For this exercise I calculated the Debye temperature and estimated Vickers hardness of 12 crystals of 5 elements with PET-OMAD-S, running UPET, and collected the results in the table below. Only the mean atomic mass is not a calculated result here. The formula determines it.

```
crystal         structure  elastic Debye temperature (K)  mean atomic mass (u)  estimated Vickers hardness (GPa)
AlGa2InSbAs3         Pmm2                          267.8                 78.47                               4.4
Al2GaBP2N2             Pm                          641.4                 28.06                              11.1
AlGaIn2Sb3As           Cm                          221.9                 95.82                               3.4
Al5In3Sb2As2P4         Cm                          307.4                 62.29                               4.6
Al2In2SbAs2P         Amm2                          273.8                 73.27                               4.2
Al2B4Sb2AsP3           Cm                          489.1                 42.38                               9.1
Al5GaInAs6P            Cm                          339.3                 57.14                               5.3
Al2GaIn3As3P3          Cm                          307.7                 65.49                               4.9
AlGaIn2SbAs3           Cm                          254.7                 84.11                               4.1
Al5In3Sb3As2P3         Pm                          284.6                 67.96                               4.2
Al2B4Sb2As3P           Cm                          442.6                 49.71                               8.6
AlGaIn2AsP3            Cm                          320.0                 61.77                               5.0
```

In most cases, the crystals whose Debye temperature is higher are those whose mean atomic mass is lower. There are exceptions, such as Al2GaIn3As3P3 and Al5In3Sb2As2P4: Al2GaIn3As3P3 has the higher Debye temperature (307.7 K against 307.4 K), yet its mean atomic mass is higher (65.49 u against 62.29 u). Of all entries, Al2GaBP2N2 has the highest Debye temperature, at 641.4 K, and AlGaIn2Sb3As the lowest, at 221.9 K. Keep in mind that these calculations say nothing about whether each crystal can actually be made. Some are known only on paper.